**Longitudinal speed of sound and elastic constant C33 for a set of crystals of space group P4/mmm that contain tungsten**

The table below lists the longitudinal speed of sound and elastic constant C33 of 19 crystals of space group P4/mmm that contain tungsten, all calculated with MACE-MPA-0 in MACE.

| crystal | longitudinal speed of sound (km/s) | C33 (GPa) |
|---|---|---|
| ReWO6 | 7.26 | 561 |
| NbWSi4 | 7.71 | 551 |
| NbWMo2 | 6.21 | 539 |
| TaIr2W | 5.07 | 516 |
| Ta4WMo5 | 5.48 | 500 |
| WMoTe2O12 | 7.73 | 463 |
| CoRu2W | 6.14 | 399 |
| AlCo2W | 6.19 | 396 |
| Ta3Ru2W | 4.79 | 386 |
| TiIr2W | 4.73 | 373 |
| TaAl5CuW | 5.80 | 365 |
| PtIrW6 | 4.35 | 353 |
| NbWGe4 | 5.56 | 342 |
| TaWGe4 | 5.23 | 341 |
| ZrRu2W | 4.87 | 321 |
| VWGe4 | 5.36 | 277 |
| Co2AgW | 4.92 | 271 |
| Zr2TaAlW4 | 4.25 | 221 |
| TiCu2W | 4.66 | 160 |

The elastic constant C33 ranges from 160 GPa for TiCu2W up to 561 GPa for ReWO6. The longitudinal speed of sound and the elastic constant C33 tend to rise together: a higher longitudinal speed of sound mostly goes with a higher elastic constant C33.

The trend does not hold for VWGe4 and TiIr2W. Although the longitudinal speed of sound of VWGe4 is higher (5.36 km/s against 4.73 km/s), its elastic constant C33 of 277 GPa is lower than the 373 GPa of TiIr2W. The crystals TiIr2W and TiCu2W have nearly the same longitudinal speed of sound (4.73 km/s and 4.66 km/s) but clearly different elastic constants C33 (373 GPa and 160 GPa).